**Density, mean nearest-neighbour distance and effective electron mass of crystals of space group Cm**

We report density, mean nearest-neighbour distance and effective electron mass of 10 crystals of space group Cm, all computed with PBE using SIESTA.

```
crystal	density (g/cm³)	mean nearest-neighbour distance (Å)	electron mass (mₑ)
AlGa2N3	5.023	1.936	0.20
HfZn2SnO6	6.775	1.991	0.28
ScGaO3	4.655	1.973	0.37
HfTa2PbSe8	6.429	2.504	0.37
ZrHf2SiSe8	5.539	2.541	0.39
Mg2SiGeO6	3.727	1.775	0.41
Sc2AlInO6	4.243	1.938	0.41
AlGa2As3N6	4.661	1.915	0.42
ScAlO3	3.615	1.912	0.68
Rb2BrClO6	3.448	1.907	0.92
```

The effective electron mass ranges from 0.20 mₑ for AlGa2N3 to 0.92 mₑ for Rb2BrClO6. Crystals with a larger effective electron mass mostly have a lower density. An exception is HfTa2PbSe8: its effective electron mass is larger than that of AlGa2N3 (0.37 mₑ against 0.20 mₑ), yet its density is higher (6.429 g/cm³ against 5.023 g/cm³). PBE usually yields slightly larger volumes than measured, hence slightly low densities.